I ran LDA+U calculations in SIESTA for 15 crystals that contain oxygen, and the table gives the resulting mean nearest-neighbour distance, density and band gap. Note that the mean atomic mass column comes from the chemical formula, not from the calculations.

```
crystal     structure  mean nearest-neighbour distance (Å)  density (g/cm³)  band gap (eV)  mean atomic mass (u)
ScVO4          I4_1/a                               1.8039              4.4            2.5                  26.6
BiVO4        I4_1/amd                               1.8272              6.3            2.7                  54.0
ScInCu2O4       P-3m1                               1.8928              5.7            1.0                  43.9
MgTiO3            R-3                               1.9241              3.9            3.8                  24.0
ZrTi3O8          C222                               1.9499              4.2            2.6                  30.2
MgCo2O3          P3m1                               1.9534              4.6            0.8                  31.7
ZrSnO4       I4_1/amd                               1.9760              5.9            2.5                  45.7
HfZnO3            R-3                               2.0086              8.8            4.3                  58.4
Ca2TiPbO6        I4/m                               2.0539              5.8            1.4                  43.1
Li2TiPbO4       I-4m2                               2.0641              5.6            0.6                  41.6
TiPbBi2O6          R3                               2.0916              8.8            1.8                  76.9
HfTiPb2O6        I4/m                               2.1020              9.7            2.3                  73.7
Ba3Ti2SnO9       Cmmm                               2.1430              6.6            2.6                  51.4
Ba2TiSnO6        Amm2                               2.1431              6.8            1.9                  53.7
Ba2CdWO6        Fm-3m                               2.1437              7.9            3.0                  66.7
```

Within this table, knowing the band gap of a crystal tells one little about its density. Averaged over the 4 crystals that contain lead, the band gap is 1.5 eV. For the rest of the table the mean is 2.5 eV. Li2TiPbO4 shows the smallest band gap (0.6 eV), and HfZnO3 the largest (4.3 eV).